Values of maximum zone-centre phonon frequency without LO shift, electronic permittivity and median optical transition energy for crystals that contain sulfur

Here you'll find 11 crystals that contain sulfur. For each, the maximum zone-centre phonon frequency without LO shift, electronic permittivity and median optical transition energy were calculated with PBEsol in VASP 6.6.1.

<table>
<tr><th>crystal</th><th>max. phonon at Γ, no LO shift (cm⁻¹)</th><th>electronic relative permittivity</th><th>median optical transition energy (eV)</th></tr>
<tr><td>NaHS (Pmc2_1)</td><td>2571.33</td><td>2.7</td><td>7.45</td></tr>
<tr><td>Mg3ZnS4 (P-43m)</td><td>341.73</td><td>4.6</td><td>6.60</td></tr>
<tr><td>KHS (Pmc2_1)</td><td>2583.82</td><td>2.3</td><td>7.93</td></tr>
<tr><td>AlCuS2 (I-42d)</td><td>436.21</td><td>6.8</td><td>5.93</td></tr>
<tr><td>CuCSN (P6_3mc)</td><td>2197.05</td><td>5.0</td><td>5.00</td></tr>
<tr><td>YCuS2 (P-4m2)</td><td>315.67</td><td>7.6</td><td>4.16</td></tr>
<tr><td>ZnS (P6_3mc)</td><td>337.94</td><td>6.0</td><td>6.16</td></tr>
<tr><td>CuBS2 (I-42d)</td><td>658.09</td><td>8.6</td><td>5.29</td></tr>
<tr><td>AlCuS2 (P6_3/mmc)</td><td>498.23</td><td>7.1</td><td>5.61</td></tr>
<tr><td>LaSO (Cmce)</td><td>502.20</td><td>6.1</td><td>6.48</td></tr>
<tr><td>In2S3 (Cc)</td><td>332.94</td><td>6.2</td><td>5.24</td></tr>
</table>

The highest median optical transition energy in the table belongs to KHS, at 7.93 eV, and the lowest median optical transition energy belongs to YCuS2, at 4.16 eV. There is a general tendency here: the median optical transition energy is mostly lower where the electronic permittivity is higher. AlCuS2 (I-42d) doesn't follow this tendency: its electronic permittivity is higher than that of CuCSN (6.8 against 5.0), yet its median optical transition energy is higher (5.93 eV against 5.00 eV). On average, the median optical transition energy is 5.20 eV for the 5 crystals that contain copper and 6.64 eV for the rest.